### Calculated distance to the site's neighbours, substitution energy and change in volume per atom for point defects in crystals that contain aluminium

The table holds calculated distance to the site's neighbours, substitution energy and change in volume per atom. It covers 8 point defects in crystals that contain aluminium. The calculations used PET-OMAD-S in UPET 0.3.1.

| crystal | crystal structure | defect | mean distance to neighbours (Å) | substitution energy (eV) | change in volume (%) |
|---|---|---|---|---|---|
| MgAl3 | Cmmm | Zn-doped, cell of 32 atoms | 2.8667 | 0.052 | -0.97 |
| Ba3Al3SiGe2 | R32 | Zn-doped, cell of 36 atoms | 2.4773 | 0.432 | 0.76 |
| AlNi | R-3m | Cd-doped, cell of 32 atoms | 2.6649 | 1.410 | 1.52 |
| AlGa5P6 | C222 | C-doped, cell of 24 atoms | 2.0313 | 2.615 | -3.89 |
| LuAl2 | cubic Laves | Ca-doped, cell of 24 atoms | 3.2493 | 0.678 | 1.15 |
| Al2Cu | P-3m1 | Ga-doped, +2% biaxial strain in the (0001) plane, cell of 27 atoms | 2.7831 | 0.079 | -0.02 |
| Al5GaP3N3 | Cm | Sc-doped, cell of 36 atoms | 2.1282 | -1.085 | 1.36 |
| AlCoO3 | R-3 | Ga-doped, cell of 40 atoms | 1.9783 | 2.952 | 0.80 |

The distance to the site's neighbours does not predict the change in volume per atom here. No clear tendency is visible. Of all entries, Cd-doped AlNi has the largest change in volume per atom: 1.52 %. At the other end is C-doped AlGa5P6, with -3.89 %. We treat neutral defects only. The reference for exchanged atoms is the pure elements.